## Results for crystals of space group Pnma that contain oxygen: band gap and formation energy

The band gap and formation energy of 8 crystals of space group Pnma that contain oxygen were computed at the PBEsol level with Quantum ESPRESSO 7.5. The table below collects the results.

| crystal | band gap (eV) | formation energy (eV/atom) |
|---|---|---|
| LiFeAsO4 | 0.0 | -1.3932 |
| SrHgO2 | 0.5 | -1.6163 |
| SrRuO3 | 0.0 | -1.8850 |
| BaO2 | 3.5 | -1.9246 |
| MgGeO3 | 3.1 | -2.1353 |
| Sc2SnO5 | 3.0 | -2.7304 |
| LaBO3 | 4.8 | -3.1701 |
| YAlO3 | 5.7 | -3.4439 |

As a tendency, the band gap was smaller for crystals with a higher formation energy. BaO2 and Sc2SnO5 did not follow this tendency. BaO2 had the higher formation energy of the two (-1.9246 eV/atom against -2.7304 eV/atom), but its band gap of 3.5 eV was larger than the 3.0 eV of Sc2SnO5.